# Computed maximum gap near the Fermi level and change in volume per atom across point defects in crystals that contain antimony

We report the maximum gap near the Fermi level and change in volume per atom of 11 point defects in crystals that contain antimony. The values were obtained from PBEsol calculations in VASP 6.6.1.

```
crystal     crystal structure                                                                defect  max. gap near the Fermi level (eV)  change in volume (%)
Ag3SbS3                   R3c                                             N-doped, cell of 28 atoms                                0.38                −3.192
B3Sb2P                   P3m1     S-doped, +1% biaxial strain in the (0001) plane, cell of 24 atoms                                0.30                −2.372
Al3InSb4                P-43m                                            As-doped, cell of 32 atoms                                0.80                −1.441
Rb2Ca2SbAs               P4mm                     12.5% Ba, +1.5% biaxial strain in the (001) plane                                1.30                 0.032
Y2CoAgSb2                 R3m                                            Au-doped, cell of 24 atoms                                0.44                 0.072
InAlSb2                   R3m                      14.3% Cd, −1% biaxial strain in the (0001) plane                                0.41                 0.489
Li6BiSb                  R-3m  Mg-doped, −0.5% biaxial strain in the (0001) plane, cell of 32 atoms                                0.38                 0.977
Mg6SbPN2               P4/mmm                                                                 25% O                                1.01                 1.032
Al5In3Sb8                  Pm                                            Te-doped, cell of 32 atoms                                0.25                 1.103
AlSb                   Cmc2_1                     25% Te, +0.5% biaxial strain in the (11-20) plane                                0.27                 2.426
Sr2GaSbO6              P4/mbm                                            Pb-doped, cell of 40 atoms                                0.79                 4.952
```

For these crystals, knowing the change in volume per atom says little about the maximum gap near the Fermi level. The largest maximum gap near the Fermi level in the table belongs to Rb2Ca2SbAs with 12.5% Ba, at 1.30 eV, and the smallest maximum gap near the Fermi level to Te-doped Al5In3Sb8, at 0.25 eV.